## Computed maximum shift of a host atom, defect formation energy and density of states near the Fermi level of point defects in crystals that contain titanium

The table lists the maximum shift of a host atom, defect formation energy and density of states near the Fermi level of 16 point defects in crystals that contain titanium. All values were calculated with PBE in VASP.

| crystal | crystal structure | defect | max. shift of a host atom (Å) | defect formation energy (eV) | DOS within 0.4 eV of the Fermi level (states/eV per atom) |
|---|---|---|---|---|---|
| ZrTiC2 | R-3m | Zr vacancy, cell of 27 atoms | 0.077 | 8.546 | 0.300 |
| TiMoSi2 | Pmn2_1 | Si-on-Ti antisite, cell of 32 atoms | 0.138 | 3.603 | 0.582 |
| TiN | I4/mmm | Ti vacancy, +3% biaxial strain in the (001) plane, cell of 31 atoms | 0.075 | 3.529 | 0.449 |
| Ti4Al2CN | P-3m1 | Ti vacancy (next to 3 N), cell of 31 atoms | 0.086 | 3.470 | 0.436 |
| TiReGe | P-62m | Ge-on-Ti antisite, cell of 27 atoms | 0.153 | 3.429 | 0.371 |
| Ti4AlInN2 | P-6m2 | Al interstitial, cell of 33 atoms | 1.686 | 2.521 | 0.515 |
| ZrTi2N3 | P-3m1 | H interstitial, cell of 25 atoms | 0.104 | 1.831 | 0.377 |
| ZrTiPTe2 | – | Te-on-P antisite (next to 4 Ti and 2 Zr), sheet, cell of 20 atoms | 0.229 | 1.678 | 0.501 |
| TiBe12 | I4/mmm | Be vacancy (14-fold site), cell of 51 atoms | 0.099 | 1.546 | 0.229 |
| TiAs | P6_3/mmc | As vacancy (site 2 of 2), cell of 31 atoms | 0.132 | 1.518 | 0.636 |
| Zr2HfTiSi8 | Cm | Ti-on-Zr antisite, cell of 24 atoms | 0.067 | 0.519 | 0.282 |
| ZrTi3Si3Ge | Pm | Ti-on-Zr antisite, cell of 32 atoms | 0.070 | 0.306 | 0.428 |
| ZrHfTiN3 | P3m1 | Ti-on-Hf antisite, cell of 24 atoms | 0.063 | 0.203 | 0.378 |
| TiNbCo4 | F-43m | Ti-on-Co antisite, cell of 24 atoms | 0.103 | -0.002 | 1.439 |
| HfTiN | Pmn2_1 | Ti-on-Hf antisite, cell of 24 atoms | 0.066 | -0.074 | 0.513 |
| TiTaAl3Ag | Amm2 | Ti-on-Ta antisite, cell of 36 atoms | 0.040 | -0.578 | 0.529 |

The defect formation energy does not follow the density of states near the Fermi level in any clear way in these data. The highest density of states near the Fermi level belongs to the Ti-on-Co antisite in TiNbCo4 (1.439 states/eV per atom). The lowest density of states near the Fermi level belongs to the Be vacancy in TiBe12 (0.229 states/eV per atom). Defect energies refer to neutral defects. Any atom added or removed comes from or goes to its pure element.